Distance to the site's neighbours, change in volume per atom and substitution energy of gallium-doped crystals that contain germanium

Using PET-MAD-S 1.6 in UPET, the distance to the site's neighbours, change in volume per atom and substitution energy were calculated for 12 gallium-doped crystals that contain germanium, and the results are tabulated below.

| crystal | crystal structure | defect | mean distance to neighbours (Å) | change in volume (%) | substitution energy (eV) |
|---|---|---|---|---|---|
| SiGeSn2 | P3m1 | Ga-doped, cell of 32 atoms | 2.57 | 0.163 | -0.3 |
| Si3Ge2SnC2 | P3m1 | Ga-doped, cell of 32 atoms | 2.08 | -1.891 | -0.7 |
| Si2Ge | P-3m1 | Ga-doped, cell of 24 atoms | 2.39 | 0.208 | 0.1 |
| ZnGeAsP | R3m | Ga-doped, cell of 28 atoms | 2.41 | 0.647 | -0.3 |
| Si13Ge3 | Cm | Ga-doped, cell of 32 atoms | 2.39 | 0.523 | 0.2 |
| WMoSi3Ge | P4mm | Ga-doped, cell of 24 atoms | 2.67 | 0.703 | 0.3 |
| Co4SiGe3 | R3 | Ga-doped, cell of 32 atoms | 2.62 | 0.796 | 0.3 |
| ZnCu2GeSe4 | I-42m | Ga-doped, cell of 32 atoms | 2.46 | 0.530 | 0.6 |
| GeSb2Te4 | R-3m | Ga-doped, cell of 28 atoms | 2.92 | -0.301 | -0.6 |
| Si2GeSnC2 | P3m1 | Ga-doped, cell of 24 atoms | 2.33 | -0.436 | 0.1 |
| SiGe | Pmma | Ga-doped, cell of 32 atoms | 2.40 | 0.085 | 0.0 |
| Si3Ge3N8 | Pm | Ga-doped, cell of 28 atoms | 1.87 | 0.767 | 0.7 |

The largest change in volume per atom belongs to Ga-doped Co4SiGe3 and the smallest change in volume per atom to Ga-doped Si3Ge2SnC2. Where the substitution energy is higher, the change in volume per atom is mostly larger too. Compare Ga-doped Si2Ge with Ga-doped ZnGeAsP: the substitution energy is 0.1 eV against -0.3 eV, so higher for Ga-doped Si2Ge, while the change in volume per atom of Ga-doped Si2Ge is smaller, 0.208 % against 0.647 %. Crystals that contain tin (3 in the table) average -0.721 % in change in volume per atom, and the rest 0.440 %. The pure elements serve as the reservoir for exchanged atoms, and all defects are neutral.